**Density and volume per atom for crystals that contain beryllium**

This table collects 11 crystals that contain beryllium together with their density and volume per atom. The values come from calculations with PBE, run in the unnamed plane-wave code. You do not need a calculation for the mean atomic mass: it comes straight from the formula.

| crystal | structure | density (g/cm³) | mean atomic mass (u) | volume per atom (Å³) |
|---|---|---|---|---|
| Be2H3 | P1 | 0.70 | 4 | 9.91 |
| Mg2BeS3 | P6/mmm | 1.44 | 26 | 29.66 |
| Be2Si | Fm-3m | 2.08 | 15 | 12.29 |
| CaBeF2 | Fd-3m | 2.21 | 22 | 16.32 |
| Be5Te | P3 | 2.95 | 29 | 16.18 |
| Be3CdSe4 | P-42m | 3.82 | 57 | 24.73 |
| Be5Te2 | R-3m | 4.43 | 43 | 16.09 |
| ZnBe3Se4 | Pmm2 | 4.51 | 51 | 18.78 |
| Be3Au | I4/mmm | 8.78 | 56 | 10.59 |
| BeCdRe | P4/nmm | 11.05 | 103 | 15.41 |
| BeRe2O3 | P6/mmm | 11.13 | 72 | 10.68 |

As a general tendency, the mean atomic mass is higher where the density is higher. The trend is not followed by ZnBe3Se4 and Be3CdSe4. The density of ZnBe3Se4 is higher (4.51 g/cm³, against 3.82 g/cm³ for Be3CdSe4), while the mean atomic mass of ZnBe3Se4, at 51 u, is lower than the 57 u of Be3CdSe4. Although its atoms are heavier, Be3CdSe4 is less dense than ZnBe3Se4. The reason is the volume per atom: 24.73 Å³ for Be3CdSe4 against 18.78 Å³ for ZnBe3Se4. Since density is mean atomic mass over volume per atom, that is all there is to it. The density runs from 0.70 g/cm³ for Be2H3 up to 11.13 g/cm³ for BeRe2O3. One thing to know about PBE: it usually overestimates volumes slightly, and so it underestimates densities slightly.